For 7 point defects in crystals that contain gold, I calculated the maximum shift of a host atom and outward shift of the neighbours with EAM in LAMMPS, and the results are in the table below.

```
crystal  crystal structure                               defect  max. shift of a host atom (Å)  mean outward shift of neighbours (Å)
Au3Pt           Cu3Au type  Au-on-Pt antisite, cell of 32 atoms                           0.05                                 0.047
CuAu6                 R-3m  Au-on-Cu antisite, cell of 28 atoms                           0.05                                 0.024
MgAu             CsCl type  Mg-on-Au antisite, cell of 32 atoms                           0.04                                 0.022
AuPd                  R-3m  Pd-on-Au antisite, cell of 32 atoms                           0.01                                -0.010
Au2Pd               I4/mmm         Pd vacancy, cell of 26 atoms                           0.03                                -0.020
AgAu7                Fm-3m         Ag vacancy, cell of 31 atoms                           0.05                                -0.051
Au                     bcc         Au vacancy, cell of 31 atoms                           0.09                                -0.090
```

I can't see any clear relation between the maximum shift of a host atom and the outward shift of the neighbours in this table. The largest outward shift of the neighbours belongs to the Au-on-Pt antisite in Au3Pt (0.047 Å), while the Au vacancy in Au has the smallest (-0.090 Å).